## Films with (100) faces and their mean nearest-neighbour distance and surface energy

For 12 films with (100) faces we ran CHGNet 0.3.0+D3(BJ) calculations in the chgnet package. The table shows the resulting mean nearest-neighbour distance and surface energy.

```
crystal	crystal structure	film	mean nearest-neighbour distance (Å)	surface energy (J/m²)
Si2GeN4(100)	P2_1/m	13.5 Å	1.74	1.76
SiGeO4(100)	Cmmm	12.3 Å	1.78	1.38
MgSiN2(100)	Pna2_1	8.0 Å	1.78	1.97
GeSnO4(100)	P-42_1m	9.2 Å	1.91	1.10
HfGeO4(100)	Cmmm	13.1 Å	1.91	1.05
MgZnO2(100)	Pmn2_1	5.0 Å	1.93	1.33
Sr2NiWO6(100)	I4/m	8.4 Å	2.00	1.40
SrTiO3(100)	I4/mcm	11.0 Å	2.00	1.21
Sc2InN3(100)	C2/m	14.4 Å	2.18	1.48
YSc2InN4(100)	I-4m2	6.9 Å	2.22	0.92
Al4GaAs5(100)	Imm2	8.0 Å	2.42	0.64
Ag2Se(100)	P2_12_12_1	9.0 Å	2.57	0.63
```

Ag2Se(100) comes out on top in mean nearest-neighbour distance, at 2.57 Å, while Si2GeN4(100) sits at the bottom with 1.74 Å. Crystals with a higher surface energy tend to have a smaller mean nearest-neighbour distance, though not in every case. Compare Sc2InN3(100) with GeSnO4(100): Sc2InN3(100) has a higher surface energy (1.48 J/m² versus 1.10 J/m²), and still its mean nearest-neighbour distance of 2.18 Å is larger than the 1.91 Å of GeSnO4(100). Likewise, Sr2NiWO6(100) and HfGeO4(100) do not follow the pattern. Although the surface energy of Sr2NiWO6(100) (1.40 J/m²) is higher than that of HfGeO4(100) (1.05 J/m²), the mean nearest-neighbour distance of Sr2NiWO6(100) (2.00 Å) is larger than that of HfGeO4(100) (1.91 Å).